### Calculated band gap and volume per atom of crystals of space group C2/m

The table below gathers 9 crystals of space group C2/m and gives their band gap and volume per atom, all calculated with r2SCAN+rVV10 in the unnamed code.

| crystal | band gap (eV) | volume per atom (Å³) |
|---|---|---|
| Co3RuSi8 | 0.00 | 13.023 |
| Ta8Nb2Ge5 | 0.00 | 17.977 |
| FeRu5Sn6 | 0.00 | 19.302 |
| Sb4Te3S3 | 0.00 | 29.303 |
| VSnSe4 | 0.00 | 23.375 |
| HfSnSeS3 | 0.16 | 23.787 |
| YSc5N6 | 0.34 | 11.861 |
| Mn2As2O7 | 1.05 | 12.482 |
| MgCdH4O4 | 3.07 | 8.793 |

As a rule, crystals with a larger volume per atom here have a smaller band gap, though the pattern is not without exceptions. Not every crystal follows suit. Although HfSnSeS3 exceeds Co3RuSi8 in volume per atom, with 23.787 Å³ against 13.023 Å³, its band gap of 0.16 eV is larger than that of Co3RuSi8, which is 0.00 eV. The largest volume per atom in the table belongs to Sb4Te3S3, at 29.303 Å³, while MgCdH4O4 sits at the other end with 8.793 Å³. The 3 crystals in the table that contain tin have a mean volume per atom of 22.155 Å³, compared with 15.573 Å³ for the rest.